The following table gives the outward shift of the neighbours, maximum shift of a host atom and density of states near the Fermi level for 12 point defects in crystals that contain nickel. These values come from PBEsol calculations carried out in the unnamed code.

```
crystal	crystal structure	defect	mean outward shift of neighbours (Å)	max. shift of a host atom (Å)	DOS within 0.4 eV of the Fermi level (states/eV per atom)
Ni3IrSi4	Pm	Ir-on-Ni antisite (site 3 of 3), cell of 32 atoms	0.1	0.125	0.268
VCoNiSi3	R3m	V vacancy (4-fold site), cell of 35 atoms	0.1	0.143	0.340
Zn2Ni2SbAs	P4mm	Zn vacancy, cell of 23 atoms	-0.1	0.222	0.432
Al3CoNi2	P-3m1	Ni vacancy, cell of 35 atoms	-0.1	0.104	0.559
FeNiP	P-62m	Ni vacancy, cell of 26 atoms	-0.1	0.166	0.652
Ti4Ni3IrSi4	Pm	Ti vacancy (next to 2 Ir, 4 Ni and 5 Si), cell of 23 atoms	0.0	0.119	0.703
TiAlNi2	Heusler	Ni vacancy, cell of 31 atoms	0.0	0.083	0.779
ZnFe2Ni3	Pmmm	Fe-on-Ni antisite (next to 4 Fe, 4 Ni and 4 Zn), cell of 36 atoms	0.0	0.026	0.796
TaCo3Ni3Mo	Amm2	Co-on-Mo antisite, cell of 32 atoms	0.0	0.028	0.854
FeCoNi6	P4/mmm	Ni vacancy (next to 2 Co, 2 Fe and 8 Ni), cell of 31 atoms	0.0	0.072	1.151
MnZnNi6	P4/mmm	Ni vacancy (site 1 of 2), cell of 31 atoms	0.0	0.072	1.231
NiPd	C2/m	Pd-on-Ni antisite (next to 7 Ni and 5 Pd), cell of 24 atoms	0.0	0.079	1.429
```

The maximum shift of a host atom is largest for the Zn vacancy in Zn2Ni2SbAs (0.222 Å) and smallest for the Fe-on-Ni antisite in ZnFe2Ni3 (0.026 Å). A larger maximum shift of a host atom is, in most cases, accompanied by a lower density of states near the Fermi level. Compared with the Fe-on-Ni antisite in ZnFe2Ni3, the Pd-on-Ni antisite in NiPd has a larger maximum shift of a host atom (0.079 Å against 0.026 Å) but a higher density of states near the Fermi level (1.429 states/eV per atom against 0.796 states/eV per atom), contrary to the trend.